### Table of band gaps for crystals that contain aluminium

The table below lists the calculated band gaps of 10 crystals that contain aluminium, obtained with HSE06 in PySCF. The crystal structures used here had previously been relaxed with r2SCAN. Keep in mind that the mean atomic mass follows from the formula alone.

| crystal | band gap (eV) | mean atomic mass (u) |
|---|---|---|
| InAlSb2 (P3m1) | 0.939 | 96.33 |
| AlIn3Sb2As2 (C2) | 0.586 | 95.60 |
| AlInAsP (R3m) | 1.406 | 61.92 |
| InAlN2 (P-6m2) | 1.673 | 42.45 |
| Al2AsP (P-4m2) | 2.071 | 39.96 |
| AlGa3PN3 (Pm) | 0.479 | 38.64 |
| Al3AsPN (Imm2) | 1.232 | 33.47 |
| AlP (wurtzite) | 2.752 | 28.98 |
| Al4PN3 (Pm) | 1.542 | 22.62 |
| LiAlSi (half-Heusler) | 0.713 | 20.67 |

Reading down the column, AlP has the largest band gap, 2.752 eV, and AlGa3PN3 the smallest, 0.479 eV. Within this table, mean atomic mass and band gap show no clear relation.